# Band gap and ionisation energy of films with (010) faces

The table holds calculated band gap and ionisation energy. It covers 14 films with (010) faces. The calculations used PBE in the unnamed plane-wave code.

```
crystal,crystal structure,film,band gap (eV),ionisation energy (eV)
SnPb4Te2S3(010),I4mm,6.2 Å,0.60,3.9
YScInN3(010),–,"7 Å, Y at the surface",1.20,3.9
SiGe(010),Amm2,"9.9 Å, H-capped",1.01,4.5
ZnCd3O4(010),C2/m,4.9 Å,0.00,4.9
AlGaInBSb4(010),Cm,4.3 Å,1.11,5.1
AlGaB2N4(010),–,"10 Å, Ga at the surface",1.56,5.1
Ga3As2P(010),Imm2,6.0 Å,0.46,5.2
CdHg4TeSe4(010),Imm2,9.0 Å,0.57,5.2
Al2GaAsP2(010),Imm2,11.8 Å,1.07,5.3
Mg3Zn4Cd2O9(010),–,"15 Å, Cd at the surface",0.92,5.3
Al2Ga2InAs2P3(010),Cm,6.0 Å,0.52,5.3
SiGeSnN4(010),P2_1/m,7.9 Å,0.20,5.7
Cd5Se2S3(010),Cm,4.3 Å,2.01,5.9
TaVO5(010),P2_1/m,9.3 Å,1.23,6.4
```

In this table the ionisation energy and the band gap show no clear relation.